Calculated maximum shift of a host atom, outward shift of the neighbours and maximum gap near the Fermi level of titanium vacancies

The following table gives calculated values of the maximum shift of a host atom, outward shift of the neighbours and maximum gap near the Fermi level for 9 titanium vacancies. All calculations were carried out with PBE in the unnamed code.

\begin{tabular}{lrrrrr}
\hline
crystal & crystal structure & defect & max. shift of a host atom (Å) & mean outward shift of neighbours (Å) & max. gap near the Fermi level (eV) \\
\hline
TiSiC2 & Cm & Ti vacancy (site 5 of 5), cell of 39 atoms & 1.299 & 0.376 & 0.468 \\
ZrTi3O8 & C222 & Ti vacancy (site 1 of 2), cell of 35 atoms & 1.405 & 0.363 & 1.845 \\
BaTiO3 & Cmm2 & Ti vacancy, +2.4\% biaxial strain in the (110) plane, cell of 29 atoms & 0.470 & 0.316 & 2.240 \\
BaTi2PbO6 & Imm2 & Ti vacancy, cell of 29 atoms & 0.977 & 0.278 & 1.283 \\
TiGaCl6 & – & Ti vacancy, sheet, cell of 31 atoms & 0.984 & 0.245 & 1.958 \\
Ba4Ti2PtO10 & Cmce & Ti vacancy, cell of 33 atoms & 0.615 & 0.199 & 1.958 \\
ZrHfTi2O8 & I-4 & Ti vacancy (site 2 of 2), cell of 23 atoms & 0.285 & 0.184 & 2.480 \\
TiO2 & Fd-3m & Ti vacancy, cell of 23 atoms & 0.025 & -0.002 & 2.890 \\
TiSiO4 & P2 & Ti vacancy (site 2 of 2), cell of 35 atoms & 0.441 & -0.121 & 2.789 \\
\hline
\end{tabular}

In most cases, a crystal with a larger maximum shift of a host atom than another had a smaller maximum gap near the Fermi level. One exception was the Ti vacancy in ZrTi3O8: its maximum shift of a host atom was larger than that of the Ti vacancy in TiSiC2 (1.405 Å against 1.299 Å), yet its maximum gap near the Fermi level, 1.845 eV, was larger than the 0.468 eV of the Ti vacancy in TiSiC2. The values of the maximum gap near the Fermi level spanned the range between the Ti vacancy in TiSiC2, with 0.468 eV, and the Ti vacancy in TiO2, with 2.890 eV.